## Point defects in crystals that contain lithium: maximum gap near the Fermi level and maximum atomic spin moment

What follows are the calculated maximum gap near the Fermi level and maximum atomic spin moment of 15 point defects in crystals that contain lithium. The method was PBE, and the program was SIESTA. These calculations start from structures relaxed with PBEsol.

```
crystal    crystal structure                                      defect  max. gap near the Fermi level (eV)  max. spin moment of an atom (μB)
NaLiAsPN4                I-4                Li vacancy, cell of 31 atoms                               3.894                             0.111
NaLiTa2O6                 R3                  Hf-doped, cell of 40 atoms                               3.110                             0.116
Li5TaO5                 C2/m                  Hf-doped, cell of 66 atoms                               3.759                             0.153
LiNbZnO4              P4_122                Zn vacancy, cell of 27 atoms                               3.372                             0.295
LiAlO2                  R-3m                Al vacancy, cell of 63 atoms                               6.120                             0.367
LiHS                    Ama2                Li vacancy, cell of 47 atoms                               2.585                             0.411
SrLiTiH6               F-43m                Sr vacancy, cell of 35 atoms                               1.545                             0.440
LiAl5O8                 Pmna  Al vacancy (site 3 of 3), cell of 27 atoms                               4.308                             0.512
Li2NbAsO6                 R3                  Mo-doped, cell of 40 atoms                               2.110                             0.596
Li7TaO6                   R3                                     8.33% N                               2.825                             0.668
LiNbO3                   R-3         Nb-on-Li antisite, cell of 40 atoms                               2.706                             0.699
Li2ZnGeO4                 Pc                                     6.25% N                               1.920                             0.718
Li2ZrWO6                  R3          Li-on-W antisite, cell of 40 atoms                               2.428                             0.747
LiTaO3                   R3c                                     4.17% N                               2.087                             0.752
Li2TaNbO6                 R3                Ta vacancy, cell of 39 atoms                               1.978                             1.000
```

In most cases, the crystals with the larger maximum gap near the Fermi level show the smaller maximum atomic spin moment. The Li-on-W antisite in Li2ZrWO6 and the Sr vacancy in SrLiTiH6 go against this tendency. The Li-on-W antisite in Li2ZrWO6 has the larger maximum gap near the Fermi level, 2.428 eV against 1.545 eV. Yet its maximum atomic spin moment is larger, 0.747 μB against 0.440 μB.